Volume per atom, minimum optical phonon frequency and maximum zone-centre phonon frequency without LO shift, crystals of two elements

The table lists volume per atom, minimum optical phonon frequency and maximum zone-centre phonon frequency without LO shift for 10 crystals of two elements, calculated with PET-OMat-S in UPET 0.3.1. Mean atomic mass is taken from the formula alone.

| crystal | structure | volume per atom (Å³) | mean atomic mass (u) | min. optical phonon at Γ (cm⁻¹) | max. phonon at Γ, no LO shift (cm⁻¹) |
|---|---|---|---|---|---|
| Al7Sn | P4/mmm | 18.1 | 38.45 | 76.2 | 283 |
| Cu2C | antifluorite | 10.2 | 46.37 | 207.6 | 334 |
| FeNi6 | C2/m | 10.9 | 58.29 | 133.8 | 285 |
| Co6Ru | C2/m | 11.3 | 64.95 | 135.7 | 236 |
| LuN2 | fluorite | 12.8 | 67.66 | 309.6 | 396 |
| HfO2 | P4_2/mnm | 12.7 | 70.16 | 94.2 | 774 |
| AlMo2 | fluorite | 17.6 | 72.96 | -88.8 | 382 |
| Ag3Pd | I4/mmm | 17.1 | 107.51 | 113.8 | 173 |
| ScPt3 | Cu3Au type | 16.0 | 157.55 | 116.5 | 220 |
| NiIr3 | P4/mmm | 13.6 | 158.84 | 99.6 | 243 |

- The largest volume per atom belongs to Al7Sn (18.1 Å³), the smallest volume per atom to Cu2C (10.2 Å³).
- Minimum optical phonon frequency tends to be lower where volume per atom is larger.
- Compare LuN2 and FeNi6. LuN2 has a larger volume per atom (12.8 Å³ vs 10.9 Å³), but its minimum optical phonon frequency is higher: 309.6 cm⁻¹ vs 133.8 cm⁻¹.
- LuN2 and HfO2 differ little in volume per atom, 12.8 Å³ against 12.7 Å³, yet clearly in minimum optical phonon frequency, 309.6 cm⁻¹ against 94.2 cm⁻¹.

Negative frequencies in the table stand for imaginary modes, so the structure is not stable in this form.